The table below lists the effective hole mass and minimum direct gap of 9 crystals with the zinc-blende structure, all of which were calculated with PBE+D4 in VASP 6.6.1.

```
crystal  hole mass (mₑ)  minimum direct gap (eV)
BAs               0.233                    3.285
BeS               0.460                    5.638
ZnTe              0.190                    1.284
AlAs              0.241                    2.030
AlP               0.355                    3.352
BeTe              0.278                    3.593
InP               0.122                    0.629
CdTe              0.151                    0.721
BP                0.281                    3.437
```

As the minimum direct gap becomes larger, the effective hole mass generally becomes larger as well, though a few crystals may depart from this pattern. Against this trend, BeTe combines a larger minimum direct gap than AlP (3.593 eV versus 3.352 eV) with an effective hole mass that is smaller (0.278 mₑ versus 0.355 mₑ). Of all the entries, BeS shows the largest effective hole mass, namely 0.460 mₑ, and InP the smallest, namely 0.122 mₑ.